Calculated mean nearest-neighbour distance, density of states near the Fermi level and work function of films with (100) faces that contain tungsten

The table below lists the calculated mean nearest-neighbour distance, density of states near the Fermi level and work function of 8 films with (100) faces that contain tungsten. All values were obtained with r2SCAN in the unnamed code.

| crystal | crystal structure | film | mean nearest-neighbour distance (Å) | DOS within 0.2 eV of the Fermi level (states/eV per atom) | work function (eV) |
|---|---|---|---|---|---|
| NbWO4(100) | Cmmm | 14.0 Å | 1.96 | 0.5 | 4.880 |
| Nb3W3Se2O10(100) | – | 10 Å, Se at the surface | 2.05 | 0.5 | 4.681 |
| WP2(100) | C2/m | 11.1 Å | 2.41 | 0.4 | 4.769 |
| WMoSi4(100) | Cmmm | 11.2 Å | 2.54 | 0.4 | 4.187 |
| WSiGe(100) | I4mm | 6.5 Å | 2.58 | 0.7 | 4.930 |
| NbW8(100) | I4/mmm | 4.8 Å | 2.62 | 1.5 | 4.029 |
| TaW(100) | – | 11 Å, Ta at the surface | 2.70 | 1.0 | 4.002 |
| Ti2Ta5W7(100) | – | 11 Å, Ti at the surface | 2.70 | 1.0 | 3.771 |

- As a rule, though not without exceptions, a larger work function goes along with a smaller mean nearest-neighbour distance in this set.
- An exception is WSiGe(100): its work function is larger than that of Nb3W3Se2O10(100) (4.930 eV against 4.681 eV), yet its mean nearest-neighbour distance is larger (2.58 Å against 2.05 Å).
- The largest work function in the table belongs to WSiGe(100) (4.930 eV), and the smallest belongs to Ti2Ta5W7(100) (3.771 eV).